Computed Fermi velocity and density of states near the Fermi level across crystals of space group R-3m

This section collects Fermi velocity and density of states near the Fermi level for 9 crystals of space group R-3m. The values are results of LDA (VWN) calculations carried out with FLEUR MaX-R8.1. Structural relaxation had been done separately, with PBEsol, prior to the calculations reported here. Unlike the other columns, the mean atomic mass is taken from the formula and not from the calculations.

```
crystal  mean Fermi velocity (×10⁵ m/s)  mean atomic mass (u)  DOS within 0.2 eV of the Fermi level (states/eV per atom)
NiPd                               2.86                    83                                                       1.67
CoGe                               3.27                    66                                                       0.89
CoRh                               3.57                    81                                                       1.61
PtRh                               4.37                   149                                                       1.68
Cd2TeSe                            4.83                   108                                                       0.34
RuRe                               5.71                   144                                                       0.98
LiMoO2                             6.64                    34                                                       0.24
CuAuTe2                            8.56                   129                                                       0.48
CuSbTe2                            8.66                   110                                                       0.34
```

The density of states near the Fermi level and the Fermi velocity tend to move in opposite directions: a higher density of states near the Fermi level usually comes with a lower Fermi velocity. Not every pair follows the rule. For PtRh the density of states near the Fermi level is 1.68 states/eV per atom and for CoGe it is 0.89 states/eV per atom, yet the Fermi velocity of PtRh (4.37 ×10⁵ m/s) is higher than that of CoGe (3.27 ×10⁵ m/s).